### Crystals of space group P-3m1: elastic constant C13, elastic constant C12 and density

The table below lists elastic constant C13, elastic constant C12 and density for 13 crystals of space group P-3m1. All values were calculated with PET-OMat-S in UPET 0.3.1.

\begin{tabular}{lrrr}
\hline
crystal & C13 (GPa) & C12 (GPa) & density (g/cm³) \\
\hline
SnPb2Te2Se & 34 & 22.23 & 7.3 \\
BaCd2As2 & 26 & 24.45 & 6.0 \\
Mg3Te2Se & 29 & 27.85 & 4.6 \\
Ti2InS3 & 23 & 30.51 & 4.4 \\
Ni5Te8 & 41 & 45.55 & 7.8 \\
CrAuTe2 & 51 & 55.35 & 8.8 \\
NiCuTe2 & 65 & 74.66 & 8.0 \\
BaSnP2O8 & 31 & 76.16 & 4.0 \\
Al2PdGe2 & 68 & 79.75 & 5.5 \\
LaGa2N3 & 77 & 106.82 & 7.1 \\
La2O3 & 79 & 118.04 & 6.5 \\
Ta4V6SiSn & 143 & 127.94 & 10.5 \\
CoIr2Ru3 & 124 & 165.93 & 15.1 \\
\hline
\end{tabular}

The trend is positive. Crystals whose elastic constant C13 is higher usually show a higher density. Compare Al2PdGe2 and SnPb2Te2Se. Elastic constant C13: 68 GPa and 34 GPa. Density: 5.5 g/cm³ and 7.3 g/cm³. So Al2PdGe2 has the higher elastic constant C13 but the lower density. The density of CoIr2Ru3 is the highest in the set (15.1 g/cm³). The density of BaSnP2O8 is the lowest (4.0 g/cm³).